To get a feel for how such data can be read, we start from a table of 12 point defects in crystals that contain phosphorus. Their defect formation energy, outward shift of the neighbours and maximum shift of a host atom were calculated with PBE in VASP.

| crystal | crystal structure | defect | defect formation energy (eV) | mean outward shift of neighbours (Å) | max. shift of a host atom (Å) |
|---|---|---|---|---|---|
| AlGa2P3 | P3m1 | Al vacancy (site 1 of 2), cell of 35 atoms | 4.942 | -0.07 | 0.15 |
| Ga2In2AsP3 | R3m | In vacancy (next to 1 As and 3 P), cell of 31 atoms | 3.130 | -0.28 | 0.38 |
| AlGaPN | P3m1 | N vacancy (next to 1 Al and 3 Ga), cell of 35 atoms | 3.010 | 0.06 | 0.12 |
| Al3GaAs2P2 | Pm | P-on-Al antisite (site 3 of 3), cell of 32 atoms | 2.774 | 0.06 | 0.14 |
| BeCdSi2P4 | I-4 | Cd vacancy, cell of 31 atoms | 2.571 | -0.12 | 0.13 |
| AlInAsP | P3m1 | P-on-Al antisite, cell of 36 atoms | 2.473 | 0.03 | 0.12 |
| B3PN2 | Cm | P vacancy (site 2 of 2), cell of 35 atoms | 2.127 | -0.15 | 0.42 |
| Al2Ga2AsP3 | Pmm2 | Ga-on-Al antisite, cell of 32 atoms | 0.379 | 0.01 | 0.01 |
| TaNbP2 | Imm2 | Nb-on-Ta antisite, −2% biaxial strain in the (001) plane, cell of 36 atoms | -0.163 | 0.00 | 0.00 |
| TaNbWP3 | P3m1 | Nb-on-Ta antisite, cell of 24 atoms | -0.222 | 0.00 | 0.00 |
| ScP | rock salt | P vacancy, cell of 31 atoms | -0.227 | 0.08 | 0.08 |
| Al5Ga2As5P2 | R3m | P-on-As antisite (site 4 of 5), cell of 42 atoms | -0.244 | -0.07 | 0.07 |

If we sort the table by defect formation energy, the Al vacancy in AlGa2P3 comes out on top with 4.942 eV, and the P-on-As antisite in Al5Ga2As5P2 sits at the bottom with -0.244 eV. As a rule of thumb for this table, a higher defect formation energy mostly comes with a larger maximum shift of a host atom, even if not every pair of crystals follows it. Not every pair follows the trend, however. The N vacancy in AlGaPN has a higher defect formation energy than the P vacancy in B3PN2, with 3.010 eV compared with 2.127 eV, but its maximum shift of a host atom of 0.12 Å is smaller than the 0.42 Å of the P vacancy in B3PN2. The defects considered are neutral, and each energy is given for atoms that are exchanged with the pure elements.